For 10 crystals of four elements, the table gives the densities of states near the Fermi level as PBEsol calculations in SIESTA 5.4.2 yield them. Before these calculations, the crystal structures had been relaxed with rev-vdW-DF2. The mean atomic mass in the table follows from the formula and not from the calculations.

```
crystal     structure  DOS within 0.2 eV of the Fermi level (states/eV per atom)  mean atomic mass (u)
Lu2AlAuSe5       P3m1                                                      0.155                 107.6
ScGaGe2Te5       P3m1                                                      0.399                  99.8
HfMoTe2S2        P3m1                                                      0.409                  99.0
GaGe2BiSe5       P3m1                                                      0.282                  91.0
Y2AlAuSe5        P3m1                                                      0.135                  88.5
MoSnSe2S2        P2/m                                                      0.574                  72.8
BeSnTeC           R3m                                                      0.546                  66.8
ZrBeTeC           R3m                                                      0.697                  60.0
TiBeTeC           R3m                                                      0.678                  49.1
FeC2S2N2         C2/m                                                      0.445                  24.6
```

The table shows a tendency for the mean atomic mass to decrease as the density of states near the Fermi level increases. Compare ScGaGe2Te5 with Y2AlAuSe5: the density of states near the Fermi level of ScGaGe2Te5, 0.399 states/eV per atom, exceeds that of Y2AlAuSe5, 0.135 states/eV per atom, yet the mean atomic mass of ScGaGe2Te5, 99.8 u, is higher than the 88.5 u of Y2AlAuSe5.